Crystals that contain zirconium: density and volume per atom

For 7 crystals that contain zirconium, we calculate the density and volume per atom with r2SCAN, running the calculations in VASP, and collect the results in the table below. We take the mean atomic mass straight from each formula rather than from the calculations. These calculations do not show whether all of these crystals can actually be made, and some of them exist only on paper.

```
crystal	structure	density (g/cm³)	volume per atom (Å³)	mean atomic mass (u)
ZrTaN2	C2/m	11.044	11.283	75.05
Zr3HfTiN5	Cm	8.224	11.510	57.01
Zr4Nb3N7	C2/m	7.603	11.571	52.98
Zr2CN	Pnma	6.875	12.588	52.12
ZrHfNi8As4	Cmmm	9.419	13.083	74.21
KScZr2O6	Pmm2	4.247	14.173	36.25
ZrPtSn2Te8	C2/m	6.563	32.567	128.71
```

ZrPtSn2Te8 has the largest volume per atom in the table, 32.567 Å³, while ZrTaN2 has the smallest, 11.283 Å³. The table shows an opposing tendency: a larger volume per atom usually goes with a lower density. The trend does not hold for ZrHfNi8As4 and Zr4Nb3N7. The volume per atom of ZrHfNi8As4 (13.083 Å³) exceeds that of Zr4Nb3N7 (11.571 Å³), while the density of ZrHfNi8As4 (9.419 g/cm³) is higher than the 7.603 g/cm³ of Zr4Nb3N7. Why is ZrHfNi8As4 denser than Zr4Nb3N7 when its volume per atom is larger? Its average atomic mass of 74.21 u outweighs the 52.98 u of Zr4Nb3N7, and since density is mean atomic mass divided by volume per atom, this accounts for it. On average, the volume per atom comes to 11.738 Å³ for the 4 crystals that contain nitrogen and to 19.941 Å³ for the rest.